The following table gathers the change in volume per atom and distance to the site's neighbours of 9 point defects in crystals that contain zinc. All values come from calculations with SevenNet-l3i5, carried out in SevenNet 0.13.0.

\begin{tabular}{lrrrr}
\hline
crystal & crystal structure & defect & change in volume (\%) & mean distance to neighbours (Å) \\
\hline
ZnS & P6\_3mc & Ta-doped, cell of 36 atoms & 1.362 & 2.40 \\
ZnSb2O4 & P4\_2/mbc & Mn-doped, cell of 28 atoms & 1.536 & 2.19 \\
Mg6ZnO7 & R-3m & 4.76\% N & 0.372 & 2.13 \\
ZnCdO2 & Pmm2 & 10\% In, +1\% biaxial strain in the (100) plane & 0.105 & 2.11 \\
MgZn5O6 & Cm & 20\% Fe & 1.038 & 2.04 \\
MgZn2O3 & P3m1 & 8.33\% Cu & -0.108 & 2.03 \\
ZnPt3O6 & Cmmm & Co-doped, cell of 40 atoms & -0.946 & 1.99 \\
MgZnSiO4 & Imma & Al-doped, cell of 28 atoms & -0.001 & 1.97 \\
ZnO & wurtzite & N-doped, cell of 36 atoms & -0.167 & 1.96 \\
\hline
\end{tabular}

In the table, Ta-doped ZnS has the largest distance to the site's neighbours and N-doped ZnO the smallest, with values of 2.40 Å and 1.96 Å respectively. The table suggests that the change in volume per atom generally follows the distance to the site's neighbours: crystals whose distance to the site's neighbours is larger mostly have a change in volume per atom that is larger too.

Looking closely, Ta-doped ZnS and Mn-doped ZnSb2O4 do not fit the pattern. The distance to the site's neighbours is 2.40 Å for Ta-doped ZnS and 2.19 Å for Mn-doped ZnSb2O4, while the change in volume per atom is 1.362 % for Ta-doped ZnS and 1.536 % for Mn-doped ZnSb2O4, so the change in volume per atom of Ta-doped ZnS is smaller. A similar distance to the site's neighbours does not guarantee a similar change in volume per atom. For MgZn5O6 with 20% Fe and MgZn2O3 with 8.33% Cu the distance to the site's neighbours is 2.04 Å and 2.03 Å, but the change in volume per atom is 1.038 % and -0.108 %.